### Computed transverse speed of sound and volume per atom of crystals that contain palladium

The table lists transverse speed of sound and volume per atom for 14 crystals that contain palladium. All values were calculated with MACE-MPA-0 in MACE.

| crystal | structure | transverse speed of sound (km/s) | volume per atom (Å³) |
|---|---|---|---|
| NiPd3Ge4 | Cc | 2.14 | 15.82 |
| La3Pd3As4 | I-43d | 1.45 | 22.86 |
| CoPd5 | C2/m | 2.25 | 14.88 |
| MnFeCo3Pd3 | P2/m | 2.79 | 13.32 |
| ZnPdRuPb | P4mm | 1.52 | 16.91 |
| NiPdPt2Si2 | P-4m2 | 2.11 | 14.92 |
| AuPd | P4/mmm | 1.58 | 16.77 |
| TiCo2PdSi8 | P4/mmm | 3.24 | 14.49 |
| CoNiPd2 | Cm | 2.59 | 13.36 |
| Ni5PdGe3 | Amm2 | 2.29 | 12.57 |
| Ag3Pd | Cu3Au type | 1.87 | 17.24 |
| NiPd2PtGe4 | Pm | 2.12 | 15.87 |
| Pd4Se3O | I-42m | 1.39 | 19.06 |
| Pd4Si3Ge | Pm | 2.62 | 15.10 |

Crystals with a larger volume per atom mostly have a lower transverse speed of sound. The tendency does not hold for TiCo2PdSi8 and Ni5PdGe3. TiCo2PdSi8 has a larger volume per atom (14.49 Å³ vs. 12.57 Å³). Its transverse speed of sound is nonetheless higher (3.24 km/s vs. 2.29 km/s).

NiPd3Ge4 and NiPdPt2Si2 form one more exception. NiPd3Ge4 has the larger volume per atom of the two, 15.82 Å³ against 14.92 Å³. Its transverse speed of sound is higher all the same, 2.14 km/s against 2.11 km/s. For the 4 crystals that contain cobalt, the mean transverse speed of sound is 2.72 km/s. For the rest it is 1.91 km/s. Whether all of these crystals can be made is not shown by the calculations. Some exist only on paper.